Computed formation energy, bulk modulus, mean nearest-neighbour distance and shear modulus for crystals that contain phosphorus

Below are 17 crystals that contain phosphorus with their formation energy, bulk modulus, mean nearest-neighbour distance and shear modulus. We computed them with PET-OMAD-S, using UPET.

| crystal | formation energy (eV/atom) | bulk modulus (GPa) | mean nearest-neighbour distance (Å) | shear modulus (GPa) |
|---|---|---|---|---|
| Lu3ZrP4 (Pm-3m) | -1.403 | 88 | 2.69 | 46.52 |
| Mg2CdPCl3 (P4/mmm) | -1.163 | 58 | 2.58 | 32.76 |
| Ta2Nb3P5 (Amm2) | -1.066 | 184 | 2.52 | 105.07 |
| Ta2Nb2AsP3 (C2) | -0.959 | 183 | 2.52 | 95.88 |
| Nb2AsP (Pmm2) | -0.913 | 166 | 2.55 | 83.85 |
| TaNb2VAs2P2 (Pmm2) | -0.842 | 172 | 2.49 | 93.73 |
| V4AsPC2 (P-3m1) | -0.716 | 212 | 2.15 | 134.87 |
| Al2AsP (Ima2) | -0.493 | 76 | 2.39 | 38.68 |
| Al4Ga2P5N (P3m1) | -0.445 | 88 | 2.25 | 39.12 |
| Al2InAs2P (P3m1) | -0.363 | 65 | 2.44 | 33.50 |
| In4As3P (Pmm2) | -0.197 | 56 | 2.59 | 26.59 |
| In6SbP5 (Cm) | -0.160 | 59 | 2.57 | 27.44 |
| Ga3Sb2P5 (R3m) | -0.149 | 66 | 2.42 | 35.86 |
| Cd2SiGeAs2P2 (C2) | -0.109 | 69 | 2.37 | 31.76 |
| In4B2AsP5 (Pm) | -0.012 | 81 | 2.24 | 41.49 |
| In3B3As2P4 (Cm) | 0.121 | 80 | 2.12 | 42.93 |
| WBiP (Pmn2_1) | 0.268 | 116 | 2.53 | 50.74 |

Where the bulk modulus is higher, the shear modulus is usually higher too. Not all crystals follow this. Al4Ga2P5N has a higher bulk modulus than In3B3As2P4, 88 GPa against 80 GPa. Its shear modulus, 39.12 GPa, is still lower than the 42.93 GPa of In3B3As2P4. For the 4 crystals that contain niobium, the bulk modulus averages 176 GPa. The remaining crystals average 86 GPa.

These results say nothing about whether all the crystals can be made. Some exist only in calculations.